This table gives the band gaps for 12 crystals of space group P-43m that contain phosphorus. The values come from calculations with PBE, done in VASP. Unlike the other columns, the mean atomic mass comes from the formula alone.

```
crystal     mean atomic mass (u)  band gap (eV)
B4PN3                       14.5            1.7
Al3BP4                      27.0            1.0
B4SbP3                      32.2            0.9
InB3P4                      33.9            0.0
Ga3BP4                      43.0            1.1
Li4ZnCd3P4                  46.2            0.8
Fe4P                        50.9            0.0
Zn4Cu4AsP3                  57.0            0.0
In3BP4                      59.9            0.5
GaIn3P4                     67.3            0.6
Cd4Cu4AsP3                  72.6            0.0
Cu4Sn4AsP3                  74.7            0.0
```

Consider Al3BP4 1.0 eV, Ga3BP4 1.1 eV, In3BP4 0.5 eV. Only one element changes, going down its group. The band gap shows no steady trend. In most cases, a higher mean atomic mass goes with a smaller band gap. The tendency fails for GaIn3P4 and InB3P4. Of the two, GaIn3P4 has the higher mean atomic mass, with 67.3 u against 33.9 u. But the band gap of GaIn3P4 is larger: 0.6 eV against 0.0 eV.